Listed below are 9 crystals of three elements with their volume per atom, formation energy and density, calculated in VASP at the rev-vdW-DF2 level. Unlike the other columns, the mean atomic mass comes directly from the formula.

| crystal | volume per atom (Å³) | mean atomic mass (u) | formation energy (eV/atom) | density (g/cm³) |
|---|---|---|---|---|
| Tl2SbCl (P-6m2) | 30.814 | 141.5 | −0.26 | 7.62 |
| Ga2Pb2Te5 (P-3m1) | 29.945 | 132.4 | −0.22 | 7.34 |
| Ga3SbTe6 (R3m) | 28.196 | 109.7 | −0.15 | 6.46 |
| GeSb4Se4 (P-3m1) | 27.014 | 97.3 | −0.20 | 5.98 |
| CdPbS2 (Amm2) | 23.884 | 95.9 | −0.50 | 6.67 |
| Ge4Se3S (Cm) | 22.773 | 69.9 | −0.29 | 5.10 |
| ZnSn2O3 (P4mm) | 17.535 | 58.5 | −1.33 | 5.54 |
| WMo3O8 (Pmm2) | 11.484 | 50.0 | −2.08 | 7.23 |
| CuGeO2 (Cm) | 11.723 | 42.0 | −0.87 | 5.96 |

Tl2SbCl shows the largest volume per atom in the table, 30.814 Å³. The smallest volume per atom, 11.484 Å³, belongs to WMo3O8. Ordering the crystals by volume per atom shows that the mean atomic mass is generally higher where the volume per atom is larger. CuGeO2 and WMo3O8 depart from this tendency. The volume per atom of CuGeO2 is larger (11.723 Å³ against 11.484 Å³), but its mean atomic mass is lower (42.0 u against 50.0 u).